# Effective electron mass, density and mean nearest-neighbour distance computed for a set of crystals that contain tin

Each of the 19 crystals that contain tin in the table was calculated with PBE in GPAW 26.7.0, and the table gives the resulting effective electron mass, density and mean nearest-neighbour distance.

| crystal | structure | electron mass (mₑ) | density (g/cm³) | mean nearest-neighbour distance (Å) |
|---|---|---|---|---|
| Si2SnS6 | C2 | 0.50 | 2.757 | 2.18 |
| Si14GeSn | P-42m | 0.27 | 2.822 | 2.39 |
| CsRbSnBr4Cl2 | I-4m2 | 0.48 | 3.678 | 2.87 |
| CsRbSn4Br5Cl5 | P1 | 0.62 | 3.789 | 2.83 |
| Cs2Sn4Br5Cl5 | Cm | 0.64 | 3.804 | 2.83 |
| Sn2CO6 | C222 | 0.41 | 3.806 | 1.64 |
| GeSnSe4 | I-4 | 0.27 | 4.404 | 2.43 |
| Si2Sn2SO7 | Cm | 0.32 | 4.497 | 1.75 |
| Si2Ge3SnN8 | Pm | 0.29 | 4.690 | 1.82 |
| Si2GeSnO8 | Cmm2 | 0.29 | 5.435 | 1.83 |
| Mg4SnPbO8 | F-43m | 0.19 | 5.465 | 2.05 |
| Ge3SnO8 | C2/m | 0.19 | 6.173 | 1.92 |
| BaSr2Sn3O9 | P-3m1 | 0.17 | 6.405 | 2.22 |
| SnC | P6_3mc | 0.07 | 6.636 | 2.20 |
| BaTiSnPbO6 | Pm | 0.53 | 7.277 | 2.10 |
| ZrSnPb2O6 | Pmm2 | 0.47 | 8.246 | 2.14 |
| HfSnO4 | P2_1/m | 0.43 | 8.337 | 2.06 |
| HfSnPb2O6 | P4/mmm | 0.30 | 9.445 | 2.23 |
| Hf3SnO8 | P4/mmm | 0.36 | 9.761 | 2.21 |

Of all the entries, Cs2Sn4Br5Cl5 reaches the largest effective electron mass and SnC the smallest, with 0.64 mₑ and 0.07 mₑ respectively. No clear connection between density and effective electron mass can be seen among these crystals.